Below, 18 crystals that contain manganese are listed together with their net spin moments per atom, which were obtained from WC calculations in FLEUR. Before the values were calculated, the structures were relaxed with PBE. Unlike the other columns, the mean atomic mass follows directly from the formula.

| crystal | structure | net moment per atom (μB) | mean atomic mass (u) |
|---|---|---|---|
| MnFe3CoPt3 | P-4m2 | 1.854 | 108.3 |
| Mn2ZnAu | P4/mmm | 0.000 | 93.1 |
| Mn2FeTe3 | R32 | 1.592 | 91.4 |
| MnTe | NiAs type | 0.000 | 91.3 |
| MnFe2Co2NiPdPt | R3m | 1.721 | 80.6 |
| Mn2GaTlCo4 | R-3m | 1.086 | 77.5 |
| Mn3IrN | P-4m2 | 0.000 | 74.2 |
| MnPtO2 | P4/mmm | 0.000 | 70.5 |
| MnZn3 | P4/mmm | 0.000 | 62.8 |
| MnCoNi6 | P4/mmm | 1.123 | 58.3 |
| MnFeCo6 | P4/mmm | 1.646 | 58.0 |
| MnFeCo2 | Immm | 2.104 | 57.2 |
| Mn3Fe7Co4 | P4/mmm | 2.006 | 56.5 |
| MnCoP | Pnma | 0.977 | 48.3 |
| MnAl2Cu | P4/mmm | 0.543 | 43.1 |
| MnZnO2 | Pmc2_1 | 1.244 | 38.1 |
| MnCoB2 | Amm2 | 0.425 | 33.9 |
| MnF2 | rutile | 0.000 | 31.0 |

In this set, the net spin moment per atom and the mean atomic mass appear to be unrelated. A mean net spin moment per atom of 1.821 μB is found for the 6 crystals that contain iron, compared with 0.450 μB for the rest.